**Crystals of three elements, calculated mean nearest-neighbour distance and formation energy**

For 10 crystals of three elements, the mean nearest-neighbour distance and formation energy below were calculated with SevenNet-0+D3(BJ) using SevenNet.

```
crystal         structure  mean nearest-neighbour distance (Å)  formation energy (eV/atom)
ZrSiO4                 P2                               1.7233                       −2.96
ScAlO3             I4/mcm                               1.9208                       −3.22
SbI3Cl8               P-1                               2.4455                       −0.70
Au2IBr             I4_1md                               2.4885                       −0.19
In2HgS4               I-4                               2.4968                       −0.53
Cd5SeS4              Imm2                               2.5491                       −0.65
ZnSnSe2               R3m                               2.5598                       −0.42
ZrHfSe4            I4_1/a                               2.6999                       −1.21
ZrHfSe4              Pmmn                               2.7259                       −1.20
CsBaI3   cubic perovskite                               3.5705                       −1.93
```

Of these crystals, Au2IBr has the highest formation energy, at −0.19 eV/atom, and ScAlO3 the lowest formation energy, at −3.22 eV/atom. Across these crystals, mean nearest-neighbour distance and formation energy vary without a clear connection.